## Gap between filled and empty levels and outward shift of the neighbours of point defects in crystals that contain tellurium: calculated values

Listed below are 14 point defects in crystals that contain tellurium together with their gap between filled and empty levels and outward shift of the neighbours. These quantities were computed with PBE, and the calculations were run in VASP.

| crystal | crystal structure | defect | gap between filled and empty levels (eV) | mean outward shift of neighbours (Å) |
|---|---|---|---|---|
| MgTe | wurtzite | Te vacancy, −0.5% biaxial strain in the (0001) plane, cell of 35 atoms | 1.5 | -0.374 |
| Mg3TeSeS | P3m1 | Mg vacancy (next to 1 Se and 3 Te), cell of 53 atoms | 0.0 | -0.265 |
| Zn4Te3Se | R3m | Zn vacancy (site 4 of 4), cell of 31 atoms | 0.0 | -0.163 |
| Bi2Sb2Te3S3 | – | Te vacancy (site 1 of 3), sheet, cell of 19 atoms | 0.3 | -0.124 |
| ZnHgTeSe | Pmm2 | Te vacancy, +0.5% biaxial strain in the (100) plane, cell of 31 atoms | 0.5 | -0.120 |
| ScBi2SbTe4Se2 | – | Sb-on-Bi antisite (6-fold site), sheet, cell of 20 atoms | 0.9 | -0.066 |
| Sb4Te3Se3 | Pm | Se-on-Te antisite (site 3 of 3), cell of 30 atoms | 0.2 | -0.038 |
| Cd4TeSe2S | P3m1 | Cd vacancy (next to 3 S and 1 Se), cell of 31 atoms | 0.0 | -0.035 |
| Na5AgTeO2 | P4/mmm | Te vacancy, cell of 35 atoms | 0.1 | 0.035 |
| ScSb3Te4Se2 | – | Te-on-Se antisite (3-fold site), sheet, cell of 20 atoms | 0.8 | 0.112 |
| Bi2Sb2Te2SeS3 | – | S-on-Sb antisite (3-fold site), sheet, cell of 20 atoms | 0.0 | 0.135 |
| MgZnCd2Te4 | I-4 | Cd-on-Zn antisite, cell of 32 atoms | 1.1 | 0.146 |
| Zn4HgTe5 | R3m | Hg-on-Zn antisite (site 1 of 4), cell of 30 atoms | 0.3 | 0.148 |
| RbFeTe2 | C2/c | Te vacancy, cell of 31 atoms | 0.3 | 0.478 |

The largest outward shift of the neighbours in the table belongs to the Te vacancy in RbFeTe2, with 0.478 Å. The smallest outward shift of the neighbours is that of the Te vacancy in MgTe, with -0.374 Å. Within this table, the outward shift of the neighbours and the gap between filled and empty levels show no clear relation to each other. For the Cd-on-Zn antisite in MgZnCd2Te4 the outward shift of the neighbours is 0.146 Å and for the Hg-on-Zn antisite in Zn4HgTe5 it is 0.148 Å, almost the same value, while the gap between filled and empty levels amounts to 1.1 eV for the former and 0.3 eV for the latter.